### Calculated mean nearest-neighbour distance, transverse speed of sound and elastic constant C33 for crystals of space group I-4m2

None of the numbers in this table were measured. They are the mean nearest-neighbour distance, transverse speed of sound and elastic constant C33 of 6 crystals of space group I-4m2, computed with PBEsol in the unnamed plane-wave code.

```
crystal	mean nearest-neighbour distance (Å)	transverse speed of sound (km/s)	C33 (GPa)
Ga2CuPSe2	2.364	2.6	107.5
Zn5Se2S3	2.359	2.6	98.5
In2CuAsSe2	2.510	2.0	77.1
GaIn2Sb3	2.745	2.0	66.8
In2CuSbSe2	2.565	1.8	64.7
In2CuBiSe2	2.585	1.5	58.1
```

There is a general tendency in the table for a higher transverse speed of sound to go along with a higher elastic constant C33. In the series In2CuAsSe2 2.0 km/s, In2CuSbSe2 1.8 km/s, In2CuBiSe2 1.5 km/s, only one element changes, moving down a group of the periodic table, and the transverse speed of sound falls at every step.